**Computed electronic permittivity and minimum direct gap for a set of crystals of three elements**

This table collects the electronic permittivity and minimum direct gap of 14 crystals of three elements. The values come from PBEsol calculations carried out in Quantum ESPRESSO. All structures had been relaxed with PBE before these calculations. The mean atomic mass follows directly from each formula and is not a calculated quantity.

<table>
<tr><th>crystal</th><th>structure</th><th>electronic relative permittivity</th><th>mean atomic mass (u)</th><th>minimum direct gap (eV)</th></tr>
<tr><td>Li2HfF6</td><td>P-31m</td><td>2.27</td><td>34.04</td><td>7.7</td></tr>
<tr><td>K2CO3</td><td>P6_3/mmc</td><td>2.28</td><td>23.03</td><td>3.2</td></tr>
<tr><td>NaHO</td><td>Cmcm</td><td>2.38</td><td>13.33</td><td>2.8</td></tr>
<tr><td>Rb3BrCl2</td><td>P-3m1</td><td>2.70</td><td>67.87</td><td>4.4</td></tr>
<tr><td>MgSiN2</td><td>I-42d</td><td>4.54</td><td>20.10</td><td>3.6</td></tr>
<tr><td>LiNbO3</td><td>R3m</td><td>4.81</td><td>29.57</td><td>3.7</td></tr>
<tr><td>KNbO3</td><td>R3m</td><td>5.18</td><td>36.00</td><td>3.3</td></tr>
<tr><td>NaNbO3</td><td>R3m</td><td>5.19</td><td>32.78</td><td>3.4</td></tr>
<tr><td>BaTiO3</td><td>P4mm</td><td>5.88</td><td>46.64</td><td>2.3</td></tr>
<tr><td>Mg4ZrN4</td><td>P-43m</td><td>5.95</td><td>27.16</td><td>2.7</td></tr>
<tr><td>SrMg2N2</td><td>P-3m1</td><td>6.22</td><td>32.85</td><td>1.7</td></tr>
<tr><td>ScGaN2</td><td>Pmmn</td><td>9.33</td><td>35.67</td><td>1.5</td></tr>
<tr><td>Sc2GaN3</td><td>P-3m1</td><td>9.81</td><td>33.61</td><td>2.0</td></tr>
<tr><td>HfPtSi</td><td>half-Heusler</td><td>15.59</td><td>133.89</td><td>2.1</td></tr>
</table>

The highest electronic permittivity in the table belongs to HfPtSi (15.59), the lowest to Li2HfF6 (2.27). Crystals with a higher electronic permittivity tend to have a smaller minimum direct gap. LiNbO3 and K2CO3 depart from this. LiNbO3 has the higher electronic permittivity (4.81 against 2.28), yet its minimum direct gap is larger (3.7 eV against 3.2 eV). Along LiNbO3 4.81, NaNbO3 5.19, KNbO3 5.18, where a single element is replaced by the one below it in the same group, the electronic permittivity follows no single direction.